**Comparison of net spin moment per atom and maximum atomic orbital moment across crystals that contain vanadium**

The table below lists the net spin moment per atom and maximum atomic orbital moment of 11 crystals that contain vanadium, as calculated with PBEsol+SOC in VASP. The geometries were taken from an earlier relaxation carried out with PBEsol. The mean atomic mass is included for reference. It is fixed by the formula and does not come from the calculations.

| crystal | net moment per atom (μB) | max. orbital moment of an atom (μB) | mean atomic mass (u) |
|---|---|---|---|
| MgVSe2 (C2/m) | 0.0 | 0.024 | 58.30 |
| CsVSb (P4/nmm) | 0.0 | 0.014 | 101.87 |
| V2Zn3Al3 (C222) | 0.0 | 0.008 | 47.37 |
| VSe2 (rutile) | 0.1 | 0.004 | 69.63 |
| Zr2HfVS8 (C222) | 0.1 | 0.035 | 55.70 |
| MgVO3 (Cmcm) | 0.2 | 0.023 | 24.65 |
| VO2 (rutile) | 0.3 | 0.021 | 27.65 |
| VCo2 (Immm) | 0.4 | 0.038 | 56.27 |
| CsVCl3 (P6_3/mmc) | 0.5 | 0.033 | 58.04 |
| VAu2 (Immm) | 0.5 | 0.082 | 148.29 |
| VZn3 (Fmmm) | 0.5 | 0.046 | 61.77 |

Crystals with a larger maximum atomic orbital moment are generally found to have a larger net spin moment per atom as well, although the trend is not followed in every case. An exception to this is found in MgVSe2 and VSe2. The maximum atomic orbital moment of MgVSe2 is larger (0.024 μB against 0.004 μB), yet its net spin moment per atom is smaller, at 0.0 μB compared with 0.1 μB. A second departure from the trend is seen for Zr2HfVS8 and VO2. Here the larger maximum atomic orbital moment is held by Zr2HfVS8, at 0.035 μB as opposed to 0.021 μB, whereas its net spin moment per atom of 0.1 μB is smaller than the value of 0.3 μB calculated for VO2. Of the crystals listed, VAu2 has the largest maximum atomic orbital moment (0.082 μB), while VSe2 has the smallest maximum atomic orbital moment (0.004 μB).